Listed here are 9 films with (010) faces with their surface energy and density of states near the Fermi level. The values come from calculations with PBEsol, run in VASP.

```
crystal        crystal structure    film  surface energy (J/m²)  DOS within 0.2 eV of the Fermi level (states/eV per atom)
InCd3(010)                  Immm  11.1 Å                  0.332                                                       0.32
PdSi(010)                   Pnma   8.6 Å                  1.620                                                       0.41
Li2Ga(010)                  Cmcm   4.7 Å                  1.142                                                       0.51
Zr2VCN2(010)                Imm2   4.5 Å                  1.463                                                       0.56
Hf2V2CN3(010)               C2/m   6.1 Å                  2.813                                                       0.59
Ni2CuSn(010)                Ama2   9.2 Å                  1.422                                                       0.72
Al3Ni(010)                  Pnma   3.7 Å                  1.848                                                       0.83
FeB(010)                    Pnma   8.8 Å                  3.510                                                       0.88
Al4Co3(010)                   Cm   6.8 Å                  2.373                                                       1.08
```

In most cases, a crystal whose density of states near the Fermi level is higher also has a higher surface energy. Compared with PdSi(010), Ni2CuSn(010) has a higher density of states near the Fermi level, 0.72 states/eV per atom against 0.41 states/eV per atom. Even so, its surface energy of 1.422 J/m² is lower than that of PdSi(010), 1.620 J/m².